Calculated minimum direct gaps for crystals of space group R32

Listed below are the minimum direct gaps of 12 crystals of space group R32, as calculated with HSE06@PBE in GPAW. Before these calculations, all structures were relaxed with PBE. Unlike the other columns, the mean atomic mass is simply worked out from the formula.

<table>
<tr><th>crystal</th><th>minimum direct gap (eV)</th><th>mean atomic mass (u)</th></tr>
<tr><td>BaSnO3</td><td>2.82</td><td>60.81</td></tr>
<tr><td>Ca2SiCO6</td><td>5.83</td><td>21.62</td></tr>
<tr><td>MgSnO3</td><td>3.86</td><td>38.20</td></tr>
<tr><td>NaBe2BO3F2</td><td>7.39</td><td>15.31</td></tr>
<tr><td>Ag3SI</td><td>1.86</td><td>96.51</td></tr>
<tr><td>LaIn2BO6</td><td>2.73</td><td>47.54</td></tr>
<tr><td>Ga3InB4O12</td><td>4.32</td><td>27.96</td></tr>
<tr><td>Mg2SiCO6</td><td>6.34</td><td>18.47</td></tr>
<tr><td>KLiNb2O6</td><td>3.74</td><td>32.78</td></tr>
<tr><td>RbBe2BO3F2</td><td>7.67</td><td>22.26</td></tr>
<tr><td>AlInO3</td><td>4.25</td><td>37.96</td></tr>
<tr><td>SrGeO3</td><td>3.01</td><td>41.65</td></tr>
</table>

The minimum direct gap and the mean atomic mass tend to move in opposite directions: where the minimum direct gap is larger, the mean atomic mass is usually lower. This does not hold for RbBe2BO3F2 and Mg2SiCO6. The minimum direct gap of RbBe2BO3F2 is larger (7.67 eV against 6.34 eV), but its mean atomic mass of 22.26 u is higher than the 18.47 u of Mg2SiCO6. Of all crystals here, Ag3SI comes out with the smallest minimum direct gap, 1.86 eV. At the other end is RbBe2BO3F2, with 7.67 eV.